The following values of mean nearest-neighbour distance and density of states near the Fermi level were calculated for 9 crystals of two elements with rVV10, using the unnamed code. The mean atomic mass is not a calculated result but follows from the formula.

| crystal | mean nearest-neighbour distance (Å) | DOS within 0.2 eV of the Fermi level (states/eV per atom) | mean atomic mass (u) |
|---|---|---|---|
| FeCo (CsCl type) | 2.47 | 0.8 | 57.4 |
| Te2C (CdI2 type) | 2.53 | 0.7 | 89.1 |
| Sn3Te4 (R-3m) | 3.01 | 0.3 | 123.8 |
| W2N3 (P6_3/mmc) | 2.07 | 0.4 | 81.9 |
| MnGa4 (Im-3m) | 2.44 | 0.4 | 66.8 |
| MoS2 (P6_3mc) | 2.45 | 0.4 | 53.4 |
| Ti3Te4 (R-3m) | 2.75 | 0.9 | 93.4 |
| WS2 (P6_3mc) | 2.45 | 0.4 | 82.7 |
| VS2 (P6_3mc) | 2.37 | 0.6 | 38.4 |

Ti3Te4 shows the highest density of states near the Fermi level, 0.9 states/eV per atom, while Sn3Te4 shows the lowest density of states near the Fermi level, 0.3 states/eV per atom. The density of states near the Fermi level and the mean nearest-neighbour distance show no clear relation in this table.